The table lists the minimum direct gap and electron affinity of 13 films that contain nitrogen, which we calculate with revTPSS in VASP. The crystal structures stem from an earlier PBEsol relaxation.

```
crystal,crystal structure,film,minimum direct gap (eV),electron affinity (eV)
Al2GaN3(010),–,"14 Å, Al at the surface",2.61,3.2
YSc2InN4(100),I-4m2,6.9 Å,0.99,2.7
NaSi2N3(110),Cmc2_1,14.3 Å,3.45,1.1
YAlN2(11-20),R-3m,9.6 Å,1.62,1.8
KCSN(010),Pbcm,6.6 Å,4.62,1.6
AlN(10-10),wurtzite,8.1 Å,2.78,2.9
Al4Ga3In2N9(010),–,"14 Å, In at the surface",0.33,4.1
InAlN2(110),P4/mmm,8.8 Å,1.66,3.2
Sc2GaN3(010),Immm,8.9 Å,1.01,3.0
Si2GeN4(010),P2_1/m,4.5 Å,0.94,5.1
Y2Sc2InN5(010),Immm,7.0 Å,0.84,2.9
AlIn2N3(010),Imm2,20.3 Å,0.59,4.5
InN(110),zinc blende,14.1 Å,0.32,4.8
```

- Si2GeN4(010) shows the largest electron affinity in the table (5.1 eV), while NaSi2N3(110) shows the smallest (1.1 eV).
- Where the minimum direct gap is larger, the electron affinity is usually smaller.
- Al2GaN3(010) and YSc2InN4(100) run against this tendency: Al2GaN3(010) has the larger minimum direct gap of the two (2.61 eV against 0.99 eV), yet its electron affinity, 3.2 eV, is larger than that of YSc2InN4(100), 2.7 eV.